For 11 single layers, we report the effective electron mass and electron affinity as obtained from calculations with PBE+D3(BJ), run in GPAW 26.7.0.

| crystal | electron mass (mₑ) | electron affinity (eV) |
|---|---|---|
| Sb4Te3S3 | 0.13 | 4.5 |
| GaInSe2 | 0.16 | 4.2 |
| GaInSeS | 0.20 | 4.5 |
| GeP | 0.26 | 4.0 |
| Ge2CO2 | 0.33 | 5.8 |
| CuI | 0.35 | 2.7 |
| SrIF | 0.38 | 2.1 |
| WMoS4 | 0.44 | 4.0 |
| Al2Cu2Bi2S3Cl8 | 0.59 | 4.8 |
| NiO2 | 1.05 | 6.8 |
| YBr3 | 1.20 | 3.5 |

There is no evident connection between the electron affinity and the effective electron mass of the crystals listed here. Of all entries, YBr3 has the largest effective electron mass, at 1.20 mₑ, while Sb4Te3S3 has the smallest effective electron mass, at 0.13 mₑ.